For 11 crystals of three elements, the density of states near the Fermi level and formation energy were calculated with PBEsol, using GPAW. The results are collected in the table that follows. The mean atomic mass in the table is not a result of the calculations. It follows directly from the chemical formula.

| crystal | structure | mean atomic mass (u) | DOS within 0.2 eV of the Fermi level (states/eV per atom) | formation energy (eV/atom) |
|---|---|---|---|---|
| Cu4Ag3Rh | Pmm2 | 85 | 0.484 | 0.122 |
| In2Cu3Au | P-6m2 | 103 | 0.210 | 0.039 |
| In2CuAg5 | Pmm2 | 104 | 0.320 | -0.040 |
| Cu3AsSe4 | I-42m | 73 | 0.329 | -0.128 |
| Ag3BiSe4 | C2/m | 106 | 0.384 | -0.131 |
| ZrHfZn | I4mm | 112 | 0.924 | -0.178 |
| CrMoSi2 | P2_1 | 51 | 0.896 | -0.358 |
| ZrTi2C | P6_3/mmc | 50 | 0.663 | -0.491 |
| WMoSi4 | C2/m | 65 | 0.086 | -0.519 |
| YAlGa | Cmcm | 62 | 0.466 | -0.599 |
| ZrMoO6 | Pmm2 | 35 | 0.963 | -1.893 |

- The formation energy ranges from -1.893 eV/atom for ZrMoO6 to 0.122 eV/atom for Cu4Ag3Rh.
- As a rule, though not without exceptions, the formation energy rises with the mean atomic mass.
- The trend fails for ZrHfZn against Cu4Ag3Rh: ZrHfZn leads in mean atomic mass (112 u against 85 u), but its formation energy is lower (-0.178 eV/atom against 0.122 eV/atom).
- For the 3 members of the table that contain molybdenum, the mean formation energy comes to -0.923 eV/atom. The other crystals reach a mean of -0.176 eV/atom.